Using SIESTA with PBE, we computed the net spin moment per atom and work function of 6 films with (100) faces that contain germanium. The table gives the values.

<table>
<tr><th>crystal</th><th>crystal structure</th><th>film</th><th>net moment per atom (μB)</th><th>work function (eV)</th></tr>
<tr><td>Mn2SiGe(100)</td><td>P2_1</td><td>4.6 Å</td><td>1.22</td><td>4.177</td></tr>
<tr><td>Mn3Fe3Ge8Sn4(100)</td><td>–</td><td>9 Å, Sn at the surface</td><td>0.68</td><td>4.055</td></tr>
<tr><td>Mn3Fe3Ge8Pb4(100)</td><td>–</td><td>9 Å, Pb at the surface</td><td>0.66</td><td>3.665</td></tr>
<tr><td>MnFeGe4(100)</td><td>–</td><td>9 Å, Ge at the surface</td><td>0.57</td><td>4.389</td></tr>
<tr><td>Mn3Fe3Si4Ge8(100)</td><td>–</td><td>9 Å, Si at the surface</td><td>0.53</td><td>4.622</td></tr>
<tr><td>VNi4Si2Ge(100)</td><td>–</td><td>9 Å, V at the surface</td><td>0.25</td><td>3.895</td></tr>
</table>

The largest net spin moment per atom in the table was found for Mn2SiGe(100), at 1.22 μB. The smallest net spin moment per atom was that of VNi4Si2Ge(100), at 0.25 μB. In this table, the net spin moment per atom and the work function showed no clear relation to each other.